Overview of the calculated formation energy and density of crystals that contain antimony

For 6 crystals that contain antimony, the formation energy and density were calculated with r2SCAN. The calculations were performed with VASP 6.6.1, and the results are collected in the table.

| crystal | structure | formation energy (eV/atom) | density (g/cm³) |
|---|---|---|---|
| Th5Sb3 | P6_3/mcm | −0.79 | 10.276 |
| PtSb | rock salt | −0.32 | 12.637 |
| Ga4BiSb3 | P-43m | −0.18 | 5.982 |
| Ga2BSbAs2 | P3m1 | −0.15 | 5.485 |
| Ga3BSbAs3 | Cm | −0.13 | 5.396 |
| B4Sb3P | P-43m | 0.21 | 5.589 |

The density ranges from 5.396 g/cm³ for Ga3BSbAs3 to 12.637 g/cm³ for PtSb. Where the density is higher, the formation energy is mostly lower.

Counter to this tendency, the formation energy of PtSb (−0.32 eV/atom) is higher than that of Th5Sb3 (−0.79 eV/atom), even though the density of PtSb is higher (12.637 g/cm³ vs 10.276 g/cm³). When the crystals are divided according to whether they contain boron, the mean density is 5.490 g/cm³ for the 3 that do and 9.632 g/cm³ for those that do not.